# Computed bulk modulus and minimum optical phonon frequency across crystals that contain boron

This brief covers 11 crystals that contain boron. Their bulk modulus and minimum optical phonon frequency were calculated with PET-OMAD-S, run in UPET.

```
crystal             bulk modulus (GPa)  min. optical phonon at Γ (cm⁻¹)
KBC7 (Amm2)                       99.5                            62.56
LuNi2B2C (I4/mmm)                192.2                           109.17
BaB6 (Pm-3m)                     147.6                           242.89
Al2BAs3 (P3m1)                    79.0                            61.15
Ga2BSbAs2 (I-4m2)                 74.4                            63.04
In4B2AsP5 (Pm)                    80.5                            44.31
GaB12C2 (R-3m)                   195.9                            72.41
AlIn2BAs4 (Cm)                    67.0                            36.96
Cd3Pb3B2C2 (P-6m2)                71.0                           -41.49
TiB (Pnma)                       186.2                           253.50
Si2BP (I-42d)                    118.2                           196.41
```

On the whole, the bulk modulus rises with the minimum optical phonon frequency. Compare BaB6 with GaB12C2: the minimum optical phonon frequency is 242.89 cm⁻¹ against 72.41 cm⁻¹, so higher for BaB6, while the bulk modulus of BaB6 is lower, 147.6 GPa against 195.9 GPa. Splitting the table, the 4 crystals that contain arsenic give a mean bulk modulus of 75.2 GPa, and the rest give 144.4 GPa. Values of bulk modulus range from 67.0 GPa for AlIn2BAs4 to 195.9 GPa for GaB12C2.

Negative entries in the phonon table denote imaginary frequencies, which indicate that the structure is not stable in this form.